Using r2SCAN in VASP, the shear moduli were calculated for 7 crystals of space group P-43m, and these values make up the table below. Unlike the other columns, the mean atomic mass was not calculated but taken from the formula of each crystal.

```
crystal	mean atomic mass (u)	shear modulus (GPa)
Ga4PN3	43.99	91.8
B4PN3	14.53	275.9
Al4SbAs3	56.81	41.3
In4PN3	66.53	44.9
GaAl3As4	56.29	45.5
Al4PN3	22.62	97.1
Si3Ge5	55.93	62.1
```

At 275.9 GPa, the shear modulus of B4PN3 is the highest in the table, whereas Al4SbAs3 has the lowest shear modulus, with 41.3 GPa. In most cases, the crystals with a higher mean atomic mass are the ones whose shear modulus is lower, so the two properties tend to change in opposite directions. When In4PN3 and Al4SbAs3 are compared, the tendency is reversed: In4PN3 has the higher mean atomic mass, 66.53 u against 56.81 u, yet its shear modulus is higher, 44.9 GPa against 41.3 GPa.